For 9 crystals that contain arsenic we computed the maximum atomic spin moments at the r2SCAN level in VASP. The results are given in the following table. The crystal structures used here had been relaxed beforehand with PBEsol. Unlike the other columns, the mean atomic mass is simply worked out from the formula.

| crystal | structure | max. spin moment of an atom (μB) | mean atomic mass (u) |
|---|---|---|---|
| LiCr4AsO8 | I-4m2 | 2.8 | 30 |
| CrAs2O6 | P-31m | 3.5 | 33 |
| Fe2As2O7 | C2/m | 3.7 | 34 |
| CeAsO4 | I4_1/a | 1.0 | 47 |
| ScMn2AlAs | I4mm | 2.6 | 51 |
| Cr2Cu2AsP | P4mm | 3.1 | 56 |
| Na2Mn2SbAs | P4mm | 3.5 | 59 |
| NdFeAsO | P4/nmm | 2.8 | 73 |
| KEuAg2As2 | P-3m1 | 6.3 | 93 |

Of all the crystals listed, KEuAg2As2 has the largest maximum atomic spin moment at 6.3 μB, while CeAsO4 has the smallest at 1.0 μB. The mean atomic mass and the maximum atomic spin moment appear unrelated in this table, at least in any clear way.